**Survey of gap between filled and empty levels and defect formation energy across oxygen interstitials**

Listed below are 16 oxygen interstitials together with their gap between filled and empty levels and defect formation energy, each obtained from an r2SCAN calculation in GPAW.

```
crystal      crystal structure                            defect  gap between filled and empty levels (eV)  defect formation energy (eV)
Na3Sb                 P6_3/mmc  O interstitial, cell of 25 atoms                                      0.94                          -2.1
Zr4Ru2N                  Fd-3m  O interstitial, cell of 29 atoms                                      0.00                          -5.0
KMgBi                   P4/nmm  O interstitial, cell of 25 atoms                                      1.10                          -2.5
TiO2                  P4_2/mnm  O interstitial, cell of 25 atoms                                      2.47                           2.1
Mg2Cd2TeSe3               Pmm2  O interstitial, cell of 33 atoms                                      1.61                          -1.1
GeSn2Te2Se                P3m1  O interstitial, cell of 25 atoms                                      0.04                          -0.8
MgAlInO4                  Imma  O interstitial, cell of 29 atoms                                      3.35                           1.3
CaCl2                 fluorite  O interstitial, cell of 25 atoms                                      4.71                           1.0
C                      diamond  O interstitial, cell of 55 atoms                                      4.21                           8.2
ZrSO                    P4/nmm  O interstitial, cell of 25 atoms                                      1.49                          -0.1
MgO                   wurtzite  O interstitial, cell of 37 atoms                                      4.12                           7.3
KNbO3                      R3m  O interstitial, cell of 36 atoms                                      2.32                           1.8
SnPb4Se3S2                R-3m  O interstitial, cell of 31 atoms                                      0.31                          -0.3
Cd6SnO8                  Fm-3m  O interstitial, cell of 31 atoms                                      0.34                           1.6
KNa4Cl5                   R-3m  O interstitial, cell of 31 atoms                                      3.96                           1.4
Y2TaNbO8                    C2  O interstitial, cell of 25 atoms                                      3.78                           1.5
```

There is a general tendency for the gap between filled and empty levels to be larger where the defect formation energy is higher, although the pattern is not strict. The O interstitial in TiO2 and the O interstitial in CaCl2 illustrate an exception: the defect formation energy of the O interstitial in TiO2 (2.1 eV) is higher than that of the O interstitial in CaCl2 (1.0 eV), but the gap between filled and empty levels of the O interstitial in TiO2 (2.47 eV) is smaller than that of the O interstitial in CaCl2 (4.71 eV).

The defects are neutral, and their energies are for atoms exchanged with the pure elements.